**Crystals of space group Cm that contain oxygen: band gap, density and lattice parameter b**

For 6 crystals of space group Cm that contain oxygen, I give the band gap, density and lattice parameter b below. These are calculated values, obtained with rSCAN as implemented in VASP. The column for mean atomic mass is derived from each formula, not computed. Whether each crystal here can actually be made is beyond what these calculations show. Some exist only on paper.

```
crystal	band gap (eV)	density (g/cm³)	b (Å)	mean atomic mass (u)
Ta3SbN4O4	2.600	8.026	3.87	65.4
Ta3BiN4O4	1.336	8.500	3.92	72.7
Mg2In2CdSiO8	2.002	5.449	3.28	39.1
Ta3NbN4O4	2.281	7.710	3.87	63.0
MgTaVO6	2.702	5.605	3.63	39.1
Ta3VN4O4	1.392	7.615	3.85	59.5
```

Where the density is higher, the lattice parameter b is usually larger too. The lattice parameter b is largest for Ta3BiN4O4 and smallest for Mg2In2CdSiO8, at 3.92 Å and 3.28 Å respectively.